For each of 18 films that contain molybdenum, the table gives surface energy and mean nearest-neighbour distance. These are PBEsol results obtained with GPAW 26.7.0.

| crystal | crystal structure | film | surface energy (J/m²) | mean nearest-neighbour distance (Å) |
|---|---|---|---|---|
| WMo2C3(010) | Cm | 8.7 Å | 3.9 | 2.11 |
| WMoC(11-20) | P3m1 | 4.6 Å | 3.5 | 2.05 |
| TiMoC(11-20) | P3m1 | 4.5 Å | 3.2 | 2.02 |
| OsMo(11-20) | WC type | 8.3 Å | 3.2 | 2.57 |
| WMo(110) | CsCl type | 4.4 Å | 3.2 | 2.56 |
| Zr3MoC4(010) | C2/m | 6.5 Å | 3.1 | 2.11 |
| TiMoN(110) | I4_1md | 4.4 Å | 3.0 | 1.95 |
| NbMoB4(11-20) | P6/mmm | 4.6 Å | 2.8 | 1.95 |
| TaWMoSi6(100) | Fmm2 | 6.8 Å | 2.4 | 2.56 |
| MoSi2(110) | I4/mmm | 9.0 Å | 2.4 | 2.54 |
| TiMoN2(10-10) | P-3m1 | 9.8 Å | 2.2 | 2.08 |
| WMo2Si6(001) | C222 | 13.2 Å | 2.2 | 2.51 |
| WMoN2(100) | Imm2 | 5.7 Å | 2.2 | 2.07 |
| TiMoSi4(110) | F222 | 4.0 Å | 2.1 | 2.53 |
| MoGe2(100) | Pnma | 12.6 Å | 2.1 | 2.57 |
| RuMoGe2(100) | P2_1 | 4.9 Å | 1.9 | 2.37 |
| MoN(110) | I4/mmm | 4.0 Å | 1.7 | 1.96 |
| WMoO4(010) | Cmmm | 3.5 Å | 1.5 | 1.95 |

No clear connection between surface energy and mean nearest-neighbour distance is apparent here.